The following 10 crystals that contain phosphorus are listed with their band gaps, as calculated with LDA in the program GPAW. The calculations start from structures that had already been relaxed with PBE+D3(BJ). Mean atomic masses are given for reference. They follow from the chemical formulas and are not results of the calculations.

```
crystal	band gap (eV)	mean atomic mass (u)
SbPS4 (P3m1)	0.000	47
In2PBr (R3m)	1.049	85
Al2AsPO8 (P222)	3.358	24
Ga3B3PN5 (P3m1)	0.000	29
AlB5PN5 (P3m1)	0.000	15
PSe (P-3m1)	0.000	55
Cu2SnP2Cl2 (Fmm2)	0.000	54
B4PN3 (P-6m2)	0.202	15
TiCu2P2Cl2 (Fmm2)	0.146	44
TaPBr8 (P2/m)	0.248	85
```

The band gap does not follow the mean atomic mass in any clear way for these crystals. With LDA, calculated band gaps tend to come out smaller than the measured values. Whether every one of these crystals can actually be made is not something these calculations reveal. Some are known only on paper.